Here are calculated surface energy and mean nearest-neighbour distance for 19 films that contain tin. The calculations were done with PBEsol in VASP.

```
crystal            crystal structure    film  surface energy (J/m²)  mean nearest-neighbour distance (Å)
IrSn(10-10)                NiAs type   3.5 Å                   1.53                                2.587
SiGeSn2(010)                    Fmm2  10.5 Å                   0.48                                2.618
GeSn3(001)                      C2/c   4.0 Å                   0.43                                2.821
Mg2ZnNiSn2(11-20)                R3m   6.5 Å                   0.99                                2.598
SnSiO4(010)                 P2_12_12   7.4 Å                   1.15                                1.752
HfSnO4(110)                   I4_1md   4.8 Å                   1.34                                1.971
SnF2(001)                   P4_12_12   8.2 Å                   0.11                                2.087
Ni2AuSn(001)                    Cmcm   4.3 Å                   1.23                                2.564
Ni3Sn2Bi2(001)                  C2/m  15.6 Å                   0.74                                2.587
SnPbSeS(11-20)                  P3m1   6.2 Å                   0.40                                2.621
NiCu2Sn(010)                  P2_1/m   4.3 Å                   1.21                                2.521
Ti2HgSn(110)                    Pmmm   4.8 Å                   1.24                                2.697
SnSe(001)                  rock salt  17.8 Å                   0.21                                2.801
NaSnS2(11-20)                   R-3m   3.8 Å                   0.37                                2.527
BaSnS2(010)                   P2_1/c   6.0 Å                   0.23                                2.671
Ni3Sn4(001)                     C2/m  15.0 Å                   1.08                                2.548
TiCo2Sn(110)                 Heusler   6.4 Å                   1.83                                2.486
AlSnBrN2(100)                  I-4m2   3.7 Å                   0.37                                1.947
TiSnO4(100)                    I-4m2   7.7 Å                   0.74                                1.916
```

- I see no clear relation between surface energy and mean nearest-neighbour distance in this table.
- Surface energy ranges from 0.11 J/m² for SnF2(001) up to 1.83 J/m² for TiCo2Sn(110).
- For the crystals that contain sulfur, 3 in all, the surface energy averages 0.33 J/m². For the remaining ones it averages 0.92 J/m².